**Ionisation energy and minimum direct gap across films with (100) faces**

The rows hold 10 films with (100) faces. Their ionisation energy and minimum direct gap are calculated values, obtained with LAK in VASP. The geometries come from an earlier relaxation with PBEsol.

| crystal | crystal structure | film | ionisation energy (eV) | minimum direct gap (eV) |
|---|---|---|---|---|
| ZrHfO4(100) | P2_1 | 10.1 Å | 7.5 | 3.912 |
| BaIF(100) | P4/nmm | 13.8 Å | 5.4 | 4.308 |
| Be4CdSe5(100) | I-4m2 | 7.4 Å | 5.4 | 2.506 |
| HfO2(100) | P4_2/nmc | 8.9 Å | 5.4 | 3.717 |
| Li3ICl2(100) | I4/mmm | 11.6 Å | 5.3 | 3.674 |
| Zn5TeSeS3(100) | Imm2 | 3.9 Å | 5.2 | 2.214 |
| BaHCl(100) | – | 9 Å, Ba at the surface | 5.1 | 4.169 |
| In3Sb2As(100) | I-4m2 | 4.5 Å | 4.9 | 1.169 |
| Al3BiAs2(100) | I-4m2 | 8.3 Å | 4.7 | 1.325 |
| LaCuSeO(100) | P4/nmm | 8.0 Å | 3.7 | 1.768 |

Sort the rows by minimum direct gap, and the ionisation energy mostly rises along with it. Compare BaHCl(100) with Be4CdSe5(100). The minimum direct gap is 4.169 eV for BaHCl(100) and 2.506 eV for Be4CdSe5(100). The ionisation energy is 5.1 eV and 5.4 eV. So BaHCl(100) has the larger minimum direct gap and yet the lower ionisation energy. At the top for ionisation energy stands ZrHfO4(100), with 7.5 eV. At the bottom stands LaCuSeO(100), with 3.7 eV.